**Crystals of three elements: maximum zone-centre phonon frequency without LO shift and effective electron mass**

The table below lists 10 crystals of three elements with their maximum zone-centre phonon frequency without LO shift and effective electron mass. All values were calculated with PBE in CP2K 2026.2.

| crystal | structure | max. phonon at Γ, no LO shift (cm⁻¹) | electron mass (mₑ) |
|---|---|---|---|
| KAgBr2 | P-3m1 | 139 | 0.311 |
| Ba2SeI2 | Ibam | 163 | 0.343 |
| CaY2Se4 | spinel | 214 | 0.494 |
| TiNiSi | half-Heusler | 332 | 0.930 |
| AgBiO2 | C2/c | 352 | 0.467 |
| Al4SbAs3 | P-43m | 380 | 0.133 |
| Al2AsP | P-4m2 | 404 | 0.296 |
| Li6BiSb | R-3m | 418 | 0.331 |
| LiNbS3 | R3c | 439 | 0.667 |
| Zr2GeO6 | C222 | 918 | 0.729 |

Knowing the maximum zone-centre phonon frequency without LO shift of one of these crystals tells you little about its effective electron mass. Zr2GeO6 comes out on top in maximum zone-centre phonon frequency without LO shift, at 918 cm⁻¹, while KAgBr2 sits at the bottom with 139 cm⁻¹.